The minimum direct gaps given below for 11 crystals that contain oxygen come from calculations with rev-vdW-DF2 in Quantum ESPRESSO 7.5. Unlike the other columns, the mean atomic mass comes straight from the chemical formula and was not calculated.

| crystal | minimum direct gap (eV) | mean atomic mass (u) |
|---|---|---|
| Ge3SO6 (Cmcm) | 2.80 | 34.6 |
| ZnO (P6_3/mmc) | 0.67 | 40.7 |
| ZrO2 (R-3m) | 4.05 | 41.1 |
| GaInO2 (Pna2_1) | 1.46 | 54.1 |
| WSnO5 (Pmc2_1) | 1.51 | 54.6 |
| PtO2 (CdI2 type) | 1.88 | 75.7 |
| CuBiO2 (Pma2) | 1.12 | 76.1 |
| Sn2PbO3 (Pmmn) | 2.14 | 82.1 |
| Pb3TeO6 (Cmcm) | 0.99 | 84.5 |
| ZnPb2O3 (P4/nmm) | 1.16 | 88.0 |
| Bi2SO2 (R3m) | 1.54 | 96.4 |

Across this set, knowing the minimum direct gap of a crystal says little about its mean atomic mass. The minimum direct gap is largest for ZrO2 (4.05 eV) and smallest for ZnO (0.67 eV). WSnO5 and Bi2SO2 differ little in minimum direct gap, at 1.51 eV and 1.54 eV, but clearly in mean atomic mass, at 54.6 u and 96.4 u.